Computed density and volume per atom, crystals that contain potassium

Calculated density and volume per atom for 17 crystals that contain potassium are tabulated here. Method: SevenNet-l3i5, program: SevenNet.

| crystal | density (g/cm³) | volume per atom (Å³) |
|---|---|---|
| K3BrCl2 (Immm) | 2.16 | 34.33 |
| K3P (Fm-3m) | 1.93 | 31.93 |
| KS (P-62m) | 1.87 | 31.59 |
| KNa2Se3 (Amm2) | 2.99 | 29.77 |
| K2CuBiCl6 (Fm-3m) | 3.27 | 28.63 |
| KCdF3 (cubic perovskite) | 3.88 | 17.86 |
| KBiF4 (R-3m) | 5.06 | 17.72 |
| KMg2BO3F2 (R32) | 1.96 | 17.35 |
| KAgF3 (cubic perovskite) | 3.98 | 17.00 |
| RbKGeF6 (P3m1) | 3.54 | 16.22 |
| KTa2HO6 (R3) | 5.57 | 14.84 |
| KLiNb2O6 (C2) | 3.72 | 14.62 |
| KCuBi2O6 (R32) | 7.12 | 14.37 |
| RbKZn2F6 (P4/mmm) | 4.27 | 14.36 |
| KScHf2O6 (Amm2) | 6.37 | 14.00 |
| KLaTiO4 (I4mm) | 4.96 | 13.86 |
| KNbO3 (cubic perovskite) | 4.48 | 13.35 |

Of all entries, K3BrCl2 has the largest volume per atom at 34.33 Å³, while KNbO3 has the smallest at 13.35 Å³. As a rule, though not without exceptions, a crystal with a higher density has a smaller volume per atom.

The comparison between KBiF4 and KLiNb2O6 breaks the pattern. The density is 5.06 g/cm³ for KBiF4 and 3.72 g/cm³ for KLiNb2O6, but the volume per atom of KBiF4, 17.72 Å³, is larger than the 14.62 Å³ found for KLiNb2O6. Although the atoms of KBiF4 take up more room than those of KLiNb2O6, their mean mass of 54.0 u against 32.8 u more than makes up for it. Since density is mean atomic mass divided by volume per atom, that is the full reason KBiF4 is denser.